Listed here are 6 crystals that contain scandium together with their density of states near the Fermi level, Fermi velocity, formation energy and density, as calculated in CP2K 2026.2 at the rev-vdW-DF2 level.

```
crystal   structure  DOS within 0.2 eV of the Fermi level (states/eV per atom)  mean Fermi velocity (×10⁵ m/s)  formation energy (eV/atom)  density (g/cm³)
ScCl2      fluorite                                                        1.9                             1.2                     −1.8110            3.035
ScSe      rock salt                                                        0.6                             6.5                     −1.6898            5.067
ScBr2      fluorite                                                        2.0                             1.2                     −1.4656            4.416
ScI2       fluorite                                                        1.9                             1.4                     −1.0534            5.016
ScAl      CsCl type                                                        0.4                             4.4                     −0.4727            3.129
Sc3Zn    Cu3Au type                                                        1.4                             1.8                     −0.1208            4.000
```

The density of states near the Fermi level is highest for ScBr2, at 2.0 states/eV per atom, and lowest for ScAl, at 0.4 states/eV per atom. Where the Fermi velocity is higher, the density of states near the Fermi level is usually lower, although the relation is not strict. The tendency does not hold for ScSe and ScAl. Although ScSe has a higher Fermi velocity (6.5 ×10⁵ m/s, against 4.4 ×10⁵ m/s for ScAl), its density of states near the Fermi level of 0.6 states/eV per atom is higher than the 0.4 states/eV per atom of ScAl.